Computed mean nearest-neighbour distance and minimum direct gap of films that contain sulfur

I ran PBE calculations in VASP for 12 films that contain sulfur, and the table gives the mean nearest-neighbour distance and minimum direct gap that came out of them.

| crystal | crystal structure | film | mean nearest-neighbour distance (Å) | minimum direct gap (eV) |
|---|---|---|---|---|
| Y2Al2SO5(11-20) | – | 11 Å, S at the surface | 1.994 | 3.3 |
| CsLuS2(11-20) | R-3m | 4.0 Å | 2.829 | 2.9 |
| CdZnS2(11-20) | P3m1 | 4.0 Å | 2.326 | 2.6 |
| K2S(111) | antifluorite | 8.6 Å | 3.228 | 2.1 |
| ZnS2(001) | Pa-3 | 9.0 Å | 2.209 | 1.8 |
| SnS2(110) | Pa-3 | 4.5 Å | 2.317 | 1.8 |
| Ag2SO4(001) | Fddd | 6.1 Å | 1.707 | 1.7 |
| Zn3SO2(110) | Cmc2_1 | 10.4 Å | 2.027 | 1.7 |
| CdS(10-10) | wurtzite | 7.3 Å | 2.487 | 1.6 |
| Pb3TeSeS(11-20) | P3m1 | 6.6 Å | 2.794 | 0.9 |
| HfTiS4(010) | Pc | 17.9 Å | 2.412 | 0.5 |
| In4SeS5(100) | C2 | 19.5 Å | 2.577 | 0.5 |

A similar mean nearest-neighbour distance does not guarantee a similar minimum direct gap. CsLuS2(11-20) has 2.829 Å and Pb3TeSeS(11-20) has 2.794 Å, but their minimum direct gaps are 2.9 eV and 0.9 eV. Knowing the mean nearest-neighbour distance of a crystal in this table tells me little about its minimum direct gap.